**Survey of volume per atom, band gap and density in crystals that contain selenium**

We ran r2SCAN calculations in the unnamed code for 17 crystals that contain selenium. The table gives the resulting volume per atom, band gap and density for each of them.

| crystal | structure | volume per atom (Å³) | band gap (eV) | density (g/cm³) |
|---|---|---|---|---|
| Mg2ZnSe2S | Cmc2_1 | 23.861 | 3.13 | 3.5 |
| GeSe2 | I-42d | 28.197 | 1.99 | 4.5 |
| SnPbTeSe | P4/mmm | 31.104 | 0.00 | 7.1 |
| CoAg2GeSe4 | Pmn2_1 | 24.405 | 0.33 | 5.6 |
| ZnCd3HgSe5 | Cc | 27.611 | 0.75 | 6.0 |
| Zr4Se3S | Pm-3m | 19.863 | 0.00 | 6.6 |
| CaSn3Se4 | Pm-3m | 27.063 | 0.00 | 5.5 |
| Hg2SeS | Cm | 27.767 | 0.00 | 7.7 |
| Hf2SiGeSe2 | P-4m2 | 18.497 | 0.00 | 9.2 |
| Pb4Se3S5 | Cm | 27.689 | 0.00 | 6.1 |
| PbSe2 | Fd-3m | 29.661 | 0.00 | 6.8 |
| Cd2SeS | R3m | 27.082 | 1.18 | 5.1 |
| Pb4SeS3 | Pm-3m | 27.445 | 0.62 | 7.6 |
| ZnSe | rock salt | 18.782 | 0.00 | 6.4 |
| Cd6TeSeS4 | P3m1 | 27.447 | 0.22 | 5.1 |
| MgZn2Te2Se | Cm | 28.056 | 1.47 | 4.8 |
| Ni3Se2S | Cmcm | 16.952 | 0.00 | 6.0 |

- Sorting the table by density shows that the band gap mostly goes the other way, so a higher density tends to go with a smaller band gap.
- Compare Pb4SeS3 with CaSn3Se4: the density is higher for Pb4SeS3 (7.6 g/cm³ against 5.5 g/cm³), while the band gap is larger (0.62 eV against 0.00 eV).
- Averaged over the 4 crystals that contain zinc, the density is 5.2 g/cm³. For the others it is 6.4 g/cm³.
- The highest density belongs to Hf2SiGeSe2 and the lowest density to Mg2ZnSe2S, with 9.2 g/cm³ and 3.5 g/cm³ respectively.

Calculations like these don't tell us whether all of these crystals can actually be made, and some of them exist only on paper.